For 14 films with (11-20) faces, the band gap, electron affinity and ionisation energy were computed at the rev-vdW-DF2 level with VASP 6.6.1. The results are collected in the table. Prior to these calculations, all structures were relaxed using PBE.

| crystal | crystal structure | film | band gap (eV) | electron affinity (eV) | ionisation energy (eV) |
|---|---|---|---|---|---|
| Mg2GeSe3(11-20) | P-3m1 | 7.9 Å | 1.206 | 3.86 | 5.06 |
| SiGe2Sn(11-20) | R3m | 8.3 Å, H-capped | 0.877 | 3.85 | 4.73 |
| SiGe4Sn(11-20) | P3m1 | 4.1 Å, H-capped | 1.680 | 3.43 | 5.11 |
| ZnCd2Te3(11-20) | P3m1 | 4.6 Å | 1.886 | 3.69 | 5.58 |
| Al4BiSbAs2(11-20) | R3m | 10.7 Å | 0.393 | 4.48 | 4.87 |
| CdPbSeS(11-20) | R3m | 10.6 Å | 1.559 | 3.84 | 5.40 |
| AlIn2AsP2(11-20) | P3m1 | 6.2 Å | 0.652 | 4.81 | 5.46 |
| TaGaC2(11-20) | R3m | 8.6 Å | 0.518 | 4.03 | 4.55 |
| ZnTe(11-20) | wurtzite | 8.7 Å | 1.876 | 3.66 | 5.53 |
| Zn2SeS(11-20) | R3m | 5.9 Å | 2.014 | 4.01 | 6.03 |
| Cd3SeS2(11-20) | P3m1 | 4.3 Å | 1.905 | 4.16 | 6.07 |
| InAs(11-20) | wurtzite | 8.7 Å | 0.892 | 4.35 | 5.25 |
| In2CS(11-20) | R3m | 7.7 Å | 0.507 | 4.64 | 5.14 |
| CaCuP(11-20) | P6_3/mmc | 6.1 Å | 0.459 | 3.90 | 4.36 |

Crystals with a larger band gap tend to have a higher ionisation energy as well. Against this trend, the ionisation energy of SiGe4Sn(11-20) (5.11 eV) is lower than that of AlIn2AsP2(11-20) (5.46 eV), even though the band gap of SiGe4Sn(11-20) (1.680 eV) is larger than that of AlIn2AsP2(11-20) (0.652 eV). Also inconsistent with the tendency are the values for SiGe2Sn(11-20) and In2CS(11-20). The ionisation energy of SiGe2Sn(11-20) is lower (4.73 eV against 5.14 eV), even though SiGe2Sn(11-20) has the larger band gap (0.877 eV against 0.507 eV).